Computed values for crystals of four elements: Young's modulus, longitudinal speed of sound and Poisson's ratio

For each of 8 crystals of four elements, the table gives the Young's modulus, longitudinal speed of sound and Poisson's ratio as calculated with r2SCAN+D3(BJ) in GPAW.

```
crystal     structure  Young's modulus (GPa)  longitudinal speed of sound (km/s)  Poisson's ratio
Na2Ag2TeSe       P4mm                  44.79                                3.33           0.3126
AlGaInSb3        P3m1                  71.73                                4.15           0.2714
Zn3HgSe2S2       P3m1                  68.89                                4.22           0.3315
Li6IBrCl4        Cmmm                  52.42                                4.60           0.2257
AlGaInAs3        P3m1                  96.72                                4.95           0.2720
AlGaSbAs         Pmm2                  98.07                                4.98           0.2524
AlGaInP3         P3m1                 116.48                                6.15           0.2694
Al3BAs2P2        P3m1                 134.37                                7.09           0.2603
```

Of the crystals listed, Al3BAs2P2 has the highest longitudinal speed of sound (7.09 km/s) and Na2Ag2TeSe the lowest longitudinal speed of sound (3.33 km/s). There is a general tendency for a higher longitudinal speed of sound to be accompanied by a higher Young's modulus. The tendency does not hold for Li6IBrCl4 and AlGaInSb3. Here the crystal with the higher longitudinal speed of sound, Li6IBrCl4 (4.60 km/s against 4.15 km/s), has the lower Young's modulus (52.42 GPa against 71.73 GPa). Taking the 5 crystals that contain aluminium separately gives a mean longitudinal speed of sound of 5.46 km/s, while the remaining crystals average 4.05 km/s. The longitudinal speed of sound drops with every step down the group, as the series AlGaInP3 6.15 km/s, AlGaInAs3 4.95 km/s, AlGaInSb3 4.15 km/s shows.